For 11 crystals that contain tungsten we calculated the density and volume per atom with r2SCAN-L, using VASP, and the results are collected in the table below.

| crystal | structure | density (g/cm³) | volume per atom (Å³) |
|---|---|---|---|
| Al5W | R32 | 5.88 | 15.01 |
| VWSi2C4 | P3m1 | 6.29 | 11.19 |
| NbWSi2C4 | P3m1 | 6.65 | 11.89 |
| Ba2WMoO6 | Fm-3m | 7.94 | 13.60 |
| Ti2AlW | P4_2/mmc | 7.96 | 15.98 |
| WMoSiGe3 | Amm2 | 9.81 | 14.83 |
| W2SiGe3 | Amm2 | 11.44 | 14.85 |
| TaWMo4 | Cmmm | 12.80 | 16.18 |
| Ta2WMoN4 | P3m1 | 13.72 | 10.55 |
| TaWCN | Pmm2 | 15.11 | 10.74 |
| HfW2N | Cmmm | 15.79 | 14.73 |

No consistent trend links the volume per atom to the density in these data. To obtain the density, the mean atomic mass is divided by the volume per atom. For masses in u and volumes in Å³, the factor 1.6605 converts the result to g/cm³. For the 3 crystals that contain carbon, the mean volume per atom comes to 11.27 Å³, and for the rest it comes to 14.47 Å³.